## Volume per atom and maximum zone-centre phonon frequency without LO shift across crystals that contain silicon

Calculated values of the volume per atom and maximum zone-centre phonon frequency without LO shift are reported here for 7 crystals that contain silicon. All calculations used PBEsol as implemented in VASP 6.6.1.

```
crystal    structure  volume per atom (Å³)  max. phonon at Γ, no LO shift (cm⁻¹)
PdPtSi         P-62m                14.190                                   387
NiPdSi2       P2_1/m                13.261                                   394
Si3Ge3Sn2       P3m1                24.378                                   399
VSi2          I4/mmm                12.521                                   405
ZrTi2SiO8       Cmmm                10.258                                   817
SiGe3O8         Cmmm                 9.016                                   845
HfZnSi2O7         C2                11.485                                  1126
```

In terms of volume per atom, Si3Ge3Sn2 (24.378 Å³) and SiGe3O8 (9.016 Å³) mark the two ends of the range. Crystals with a higher maximum zone-centre phonon frequency without LO shift tend to have a smaller volume per atom. The tendency does not hold for Si3Ge3Sn2 and PdPtSi. Although Si3Ge3Sn2 has a higher maximum zone-centre phonon frequency without LO shift (399 cm⁻¹, against 387 cm⁻¹ for PdPtSi), its volume per atom of 24.378 Å³ is larger than the 14.190 Å³ of PdPtSi. For the 3 crystals that contain oxygen, the volume per atom averages 10.253 Å³. The remaining crystals average 16.087 Å³.